Computed maximum atomic spin moment and gap between filled and empty levels for a set of point defects in crystals that contain bismuth

Listed below are 10 point defects in crystals that contain bismuth and their maximum atomic spin moment and gap between filled and empty levels, each computed in the unnamed code with r2SCAN. All structures were relaxed beforehand with PBEsol, and these geometries were kept for the present calculations.

| crystal | crystal structure | defect | max. spin moment of an atom (μB) | gap between filled and empty levels (eV) |
|---|---|---|---|---|
| MnBi2Se4 | C2/m | Mn-on-Bi antisite (6-fold site), cell of 28 atoms | 4.286 | 0.000 |
| ScFeBi2O6 | R3 | Fe-on-Bi antisite (site 2 of 2), cell of 30 atoms | 3.900 | 1.410 |
| LaFeBi2O6 | R3 | Bi vacancy (3-fold site), cell of 29 atoms | 3.886 | 0.000 |
| TiNiBi2S6 | R3 | Ge-doped, cell of 40 atoms | 1.344 | 0.042 |
| CaCdBi4O12 | Pm | Bi vacancy (site 1 of 2), cell of 35 atoms | 0.724 | 0.129 |
| InBiC3N6 | R3c | Sn-doped, cell of 44 atoms | 0.175 | 0.273 |
| Li7BiO6 | R3 | Cl-doped, cell of 28 atoms | 0.172 | 0.297 |
| La2TiBiO6 | R3 | Zr-doped, cell of 40 atoms | 0.111 | 0.996 |
| AgMo2BiO8 | I-4 | Pb-doped, cell of 48 atoms | 0.083 | 0.000 |
| GeBi2Te4 | – | Cd-doped, sheet, cell of 28 atoms | 0.076 | 0.000 |

The Fe-on-Bi antisite in ScFeBi2O6 and the Bi vacancy in LaFeBi2O6 have nearly the same maximum atomic spin moment (3.900 μB and 3.886 μB) but clearly different gaps between filled and empty levels (1.410 eV and 0.000 eV). No tendency linking the maximum atomic spin moment to the gap between filled and empty levels could be identified from these data.